The minimum direct gap and electronic permittivity of crystals that contain aluminium

We calculate the minimum direct gap and electronic permittivity of 8 crystals that contain aluminium with EV93 in VASP, and the following table reports the results. Before these calculations, we relax the crystal structures with r2SCAN. The formula of each crystal fixes its mean atomic mass, so this column is not a computed result.

```
crystal            minimum direct gap (eV)  mean atomic mass (u)  electronic relative permittivity
LiAlS2 (I-42d)                        4.28                  24.5                              3.96
MgAl2Se4 (I-42m)                      2.78                  56.3                              5.00
AlAgO2 (P3m1)                         2.10                  41.7                              5.25
Al2CuAgO4 (P-6m2)                     2.02                  36.2                              5.47
AlGaCu2S4 (I-4)                       1.70                  44.0                              6.67
AlAgS2 (P3m1)                         2.33                  49.7                              6.96
AlAgSe2 (P3m1)                        1.51                  73.2                              8.57
Al2GeSe (I-42d)                       1.79                  51.4                              9.58
```

LiAlS2 shows the largest minimum direct gap in the table (4.28 eV), while AlAgSe2 shows the smallest (1.51 eV). On the whole, the electronic permittivity falls as the minimum direct gap rises, although the trend admits exceptions. Compare AlAgS2 with Al2CuAgO4. The minimum direct gap of AlAgS2 is larger (2.33 eV against 2.02 eV), while its electronic permittivity is higher (6.96 against 5.47). Replacing one element by the next heavier member of its group does not shift the minimum direct gap consistently: AlAgO2 2.10 eV, AlAgS2 2.33 eV, AlAgSe2 1.51 eV.